Table of mean nearest-neighbour distance and density for a set of crystals of 5 elements

For this screening we calculated the mean nearest-neighbour distance and density of 11 crystals of 5 elements using PET-OMat-S as implemented in UPET 0.3.1, and the results are collected in the table.

| crystal | mean nearest-neighbour distance (Å) | density (g/cm³) |
|---|---|---|
| HfNbVMoO8 (P2) | 2.01 | 5.641 |
| Y2ScAl2InN6 (C2/m) | 2.18 | 5.472 |
| CoNi6PdSi4Ge4 (Cm) | 2.34 | 7.239 |
| Co3Mo3Si2GeSn (Pm) | 2.36 | 8.006 |
| Zn8Cd2TeSeS8 (Pm) | 2.40 | 4.453 |
| Al2Ga2SbAsP2 (P-4) | 2.44 | 3.978 |
| Al3GaSb2AsP (Pm) | 2.49 | 4.007 |
| ZrHfSiGeS2 (P-4m2) | 2.64 | 6.955 |
| Nb4Zn2Al6AgSi3 (Pmm2) | 2.66 | 5.639 |
| MgCdHg2Te3S (Aem2) | 2.70 | 5.942 |
| Cs2CdPbBr3Cl3 (Cmmm) | 3.00 | 4.211 |

At the top of the range, the mean nearest-neighbour distance of Cs2CdPbBr3Cl3 is largest, at 3.00 Å. At the bottom sits HfNbVMoO8, with 2.01 Å. Sorting by mean nearest-neighbour distance leaves the density without a clear pattern.

These results don't show which of the crystals can be made in practice, and a few of them exist only on paper.